### Density of states near the Fermi level, work function and mean nearest-neighbour distance for a set of films with (001) faces

The table lists the density of states near the Fermi level, work function and mean nearest-neighbour distance of 14 films with (001) faces, calculated with r2SCAN+SOC in the unnamed plane-wave code.

| crystal | crystal structure | film | DOS within 0.2 eV of the Fermi level (states/eV per atom) | work function (eV) | mean nearest-neighbour distance (Å) |
|---|---|---|---|---|---|
| LaY(001) | – | 10 Å, La at the surface | 1.7 | 2.9 | 3.52 |
| Pd(001) | fcc | 9.7 Å | 1.9 | 5.1 | 2.75 |
| Y(001) | – | 10 Å, Y at the surface | 2.3 | 2.7 | 3.47 |
| InTe(001) | rock salt | 15.7 Å | 0.4 | 4.4 | 3.08 |
| Nb(001) | bcc | 4.9 Å | 0.9 | 3.6 | 2.74 |
| AlAuHg(001) | – | 9 Å, Hg at the surface | 0.4 | 4.7 | 2.81 |
| HfC(001) | rock salt | 7.0 Å | 0.1 | 3.8 | 2.26 |
| Nb2W(001) | I4/mmm | 19.4 Å | 1.0 | 3.8 | 2.77 |
| Hf2TiCN2(001) | I4/mmm | 6.9 Å | 0.3 | 2.2 | 2.17 |
| YTa(001) | – | 10 Å, Ta at the surface | 1.0 | 4.1 | 3.13 |
| ZrN(001) | rock salt | 13.7 Å | 0.3 | 2.1 | 2.24 |
| YSc(001) | – | 10 Å, Sc at the surface | 2.6 | 2.7 | 3.30 |
| AlAu2(001) | – | 9 Å, Au at the surface | 0.3 | 4.8 | 2.71 |
| Pt(001) | fcc | 5.9 Å | 1.7 | 5.6 | 2.74 |

At 2.6 states/eV per atom, the density of states near the Fermi level of YSc(001) is the highest. At 0.1 states/eV per atom, that of HfC(001) is the lowest. Crystals with a larger mean nearest-neighbour distance mostly have a higher density of states near the Fermi level.

InTe(001) breaks this tendency: its mean nearest-neighbour distance is larger than that of Pt(001) (3.08 Å against 2.74 Å), yet its density of states near the Fermi level is lower (0.4 states/eV per atom against 1.7 states/eV per atom). Split the table: 4 crystals contain yttrium, with a mean density of states near the Fermi level of 1.9 states/eV per atom. The others average 0.7 states/eV per atom.